Calculated density of states near the Fermi level and defect formation energy of point defects in crystals that contain hafnium

Here we look at 20 point defects in crystals that contain hafnium. Their density of states near the Fermi level and defect formation energy, given in the table, come from calculations with PBEsol carried out in SIESTA 5.4.2.

| crystal | crystal structure | defect | DOS within 0.4 eV of the Fermi level (states/eV per atom) | defect formation energy (eV) |
|---|---|---|---|---|
| HfTiCN | P4/mmm | H interstitial, cell of 33 atoms | 0.29 | 1.31 |
| HfTi2CN2 | Cm | C vacancy, −1.5% biaxial strain in the (11-20) plane, cell of 23 atoms | 0.34 | 1.35 |
| Zr2HfN3 | Cmcm | N vacancy (next to 2 Hf and 4 Zr), cell of 23 atoms | 0.33 | 3.98 |
| Zr3Hf2TiN6 | P3m1 | Hf vacancy (site 2 of 2), cell of 47 atoms | 0.30 | 3.41 |
| HfC | I4/mmm | C vacancy, +1% biaxial strain in the (001) plane, cell of 31 atoms | 0.19 | -0.62 |
| Zr2Hf3N5 | Immm | Hf vacancy (site 1 of 2), cell of 29 atoms | 0.26 | 2.90 |
| HfMoN2 | P-6m2 | Mo vacancy, cell of 31 atoms | 0.44 | 0.33 |
| Hf9W4S | P6_3/mmc | S interstitial, cell of 29 atoms | 0.78 | -2.91 |
| ZrHf2TiN4 | R3m | Ti-on-Hf antisite (site 2 of 2), cell of 32 atoms | 0.34 | 0.05 |
| Hf2Cu | I4/mmm | Cu-on-Hf antisite, −1% biaxial strain in the (001) plane, cell of 27 atoms | 0.69 | 1.27 |
| HfTi3N4 | C2/m | O interstitial, cell of 33 atoms | 0.36 | 1.17 |
| ZrHfAl4C5 | R3m | Hf-on-Al antisite (site 2 of 4), cell of 33 atoms | 0.12 | -0.63 |
| ZrHfC2 | Pmmn | Zr vacancy, cell of 31 atoms | 0.25 | 9.44 |
| HfWO5 | Pm | O vacancy (site 3 of 5), cell of 27 atoms | 0.17 | 4.62 |
| HfTiBN | R3m | B vacancy, cell of 27 atoms | 0.27 | 0.40 |
| CaHfCd6 | P4/mmm | Hf vacancy, cell of 31 atoms | 0.60 | 1.31 |
| HfTa4C5 | C2/m | C vacancy (next to 2 Hf and 4 Ta), cell of 29 atoms | 0.30 | 0.94 |
| HfNi2PdGe2 | P4mm | Ni-on-Ge antisite (next to 4 Hf, 4 Ni and 1 Pd), cell of 24 atoms | 0.78 | 0.64 |
| Hf5NbAl2C4 | P3m1 | C interstitial, cell of 37 atoms | 0.28 | 0.65 |
| Zr2Hf2N3 | R3m | Zr vacancy (site 2 of 2), cell of 27 atoms | 0.45 | 4.22 |

Of all the crystals in the table, the Zr vacancy in ZrHfC2 has the highest defect formation energy, 9.44 eV, and the S interstitial in Hf9W4S the lowest, -2.91 eV. The defect formation energy does not follow the density of states near the Fermi level in any obvious way here. Taking the 7 crystals that contain zirconium as one group, we find a mean defect formation energy of 3.34 eV, and for all other crystals 0.80 eV. Each defect is neutral, and its energy is calculated for atoms exchanged with the pure elements.